### Crystals that contain tungsten: effective electron mass, effective hole mass and band gap

Calculated values of effective electron mass, effective hole mass and band gap for 6 crystals that contain tungsten follow. Method: GLLB-SC. Program: GPAW 26.7.0. Geometries come from a prior relaxation with rev-vdW-DF2.

\begin{tabular}{lrrrr}
\hline
crystal & structure & electron mass (mₑ) & hole mass (mₑ) & band gap (eV) \\
\hline
WTe2 & P6\_3/mmc & 0.43 & 0.5 & 1.150 \\
WTeSe & Pnnm & 0.44 & 0.5 & 1.275 \\
WMoTe4 & P-6m2 & 0.47 & 0.5 & 1.101 \\
WMoSe4 & P-6m2 & 0.55 & 1.0 & 1.416 \\
WS2 & R3m & 0.59 & 0.7 & 1.548 \\
W3MoTe6Se2 & Pmm2 & 0.59 & 0.6 & 1.010 \\
\hline
\end{tabular}

The effective hole mass mostly follows the effective electron mass, being larger in crystals whose effective electron mass is larger. W3MoTe6Se2 is an exception: its effective electron mass is larger than that of WMoSe4 (0.59 mₑ against 0.55 mₑ), yet its effective hole mass is smaller (0.6 mₑ against 1.0 mₑ).